### Energy above the bulk and mean nearest-neighbour distance for a set of single layers

For 10 single layers, we calculated the energy above the bulk and mean nearest-neighbour distance with SevenNet-l3i5+D3(BJ) as implemented in SevenNet.

```
crystal      energy above the bulk (J/m²)  mean nearest-neighbour distance (Å)
BiSbTe2Se                            0.42                               3.0115
GaInS2                               0.27                               2.4398
HfTiS4                               0.47                               2.4583
HfSeS                                0.41                               2.5943
Cd2I3Cl                              0.19                               2.8863
MgCl2                                0.20                               2.5086
BiTeCl                               0.27                               2.9738
Ga3In3Se4S2                          0.27                               2.4873
ZrHf2Se6                             0.42                               2.6783
As2Te3                               0.45                               2.7128
```

HfTiS4 shows the highest energy above the bulk, 0.47 J/m². At the other end, Cd2I3Cl has the lowest energy above the bulk, 0.19 J/m². We find no clear link between the energy above the bulk and the mean nearest-neighbour distance in this set. Separating the 3 crystals that contain chlorine from the rest gives mean energy above the bulk values of 0.22 J/m² and 0.39 J/m², respectively.